Computed density of states near the Fermi level, maximum shift of a host atom and defect formation energy across carbon vacancies in crystals that contain carbon

The table covers 10 carbon vacancies in crystals that contain carbon. Each row gives density of states near the Fermi level, maximum shift of a host atom and defect formation energy as calculated with PBEsol, using the unnamed code.

| crystal | crystal structure | defect | DOS within 0.4 eV of the Fermi level (states/eV per atom) | max. shift of a host atom (Å) | defect formation energy (eV) |
|---|---|---|---|---|---|
| Ta3Nb3C2N4 | Cm | C vacancy (next to 2 Nb and 4 Ta), cell of 35 atoms | 0.344 | 0.064 | 1.38 |
| Si3C | Imm2 | C vacancy, cell of 39 atoms | 0.148 | 1.215 | 0.63 |
| Ti4C3N | R-3m | C vacancy (site 1 of 2), cell of 31 atoms | 0.272 | 0.075 | 1.06 |
| Zr8C3N5 | Cm | C vacancy (site 3 of 3), cell of 31 atoms | 0.275 | 0.100 | 1.34 |
| Hf3Ti3C2N4 | Cm | C vacancy (next to 4 Hf and 2 Ti), cell of 35 atoms | 0.329 | 0.140 | 1.41 |
| GePb4C3 | P-4m2 | C vacancy (site 1 of 2), cell of 31 atoms | 0.261 | 0.569 | −3.25 |
| Ta2WMoC4 | Amm2 | C vacancy (next to 2 Mo, 3 Ta and 1 W), cell of 23 atoms | 0.473 | 0.041 | 1.42 |
| Zr3C2 | R-3c | C vacancy, cell of 29 atoms | 0.653 | 0.092 | 1.66 |
| Ti3SiC2 | P6_3/mmc | C vacancy, cell of 47 atoms | 0.344 | 0.068 | 2.33 |
| HfTiCN | R-3m | C vacancy, cell of 31 atoms | 0.316 | 0.082 | 1.30 |

Crystals with a higher density of states near the Fermi level mostly have a smaller maximum shift of a host atom, though not without exception. Compare the C vacancy in Hf3Ti3C2N4 with the C vacancy in Ti4C3N. The density of states near the Fermi level is 0.329 states/eV per atom for the C vacancy in Hf3Ti3C2N4 and 0.272 states/eV per atom for the C vacancy in Ti4C3N. The maximum shift of a host atom is 0.140 Å and 0.075 Å. So the C vacancy in Hf3Ti3C2N4 has the higher density of states near the Fermi level and yet the larger maximum shift of a host atom. Another exception comes from the C vacancy in Zr3C2 and the C vacancy in Ta3Nb3C2N4. The density of states near the Fermi level of the C vacancy in Zr3C2 is higher, at 0.653 states/eV per atom compared with 0.344 states/eV per atom for the C vacancy in Ta3Nb3C2N4, but the C vacancy in Zr3C2 still shows a maximum shift of a host atom of 0.092 Å, which is larger than the 0.064 Å of the C vacancy in Ta3Nb3C2N4.

The defect energies are for neutral defects, with atoms exchanged with the pure elements.